## Calculated effective electron mass and formation energy for a set of crystals of space group Pmm2

For 20 crystals of space group Pmm2, effective electron mass and formation energy were calculated with PBE in Quantum ESPRESSO and are tabulated below.

```
crystal        electron mass (mₑ)  formation energy (eV/atom)
ZrHf2TiO8                    1.31                       -3.29
Ba3HfTi2O9                   0.82                       -3.17
Ba2SrTi3O9                   0.65                       -3.11
Ba2Hf4SnPbO12                1.03                       -2.94
ZrHf2GeO8                    0.36                       -2.85
BaZr2SnO6                    0.80                       -2.83
BaSrZrSnO6                   0.40                       -2.73
LaTaPb2O6                    0.41                       -2.25
CsRbNa4B2O6                  0.45                       -1.95
SrSn2PbO6                    0.23                       -1.71
CaSn2PbO6                    0.24                       -1.67
NbPb2BiO6                    0.58                       -1.65
TiGe2SnO6                    0.47                       -1.64
KSn2BiO6                     0.30                       -1.48
TaNb3N4                      0.48                       -1.13
Sc2AlGaIn2N6                 0.17                       -0.64
Zn2Cd2TeS3                   0.10                       -0.61
AlGaInN3                     0.15                       -0.55
Be2Cd2TeSe3                  0.13                       -0.54
Al4SbAsP2                    0.28                       -0.44
```

Formation energy and effective electron mass tend to move in opposite directions across the table. An exception is NbPb2BiO6: its formation energy is higher than that of ZrHf2GeO8 (-1.65 eV/atom against -2.85 eV/atom), yet its effective electron mass is larger (0.58 mₑ against 0.36 mₑ).

These calculations leave open whether all crystals can be made, and some are known only on paper.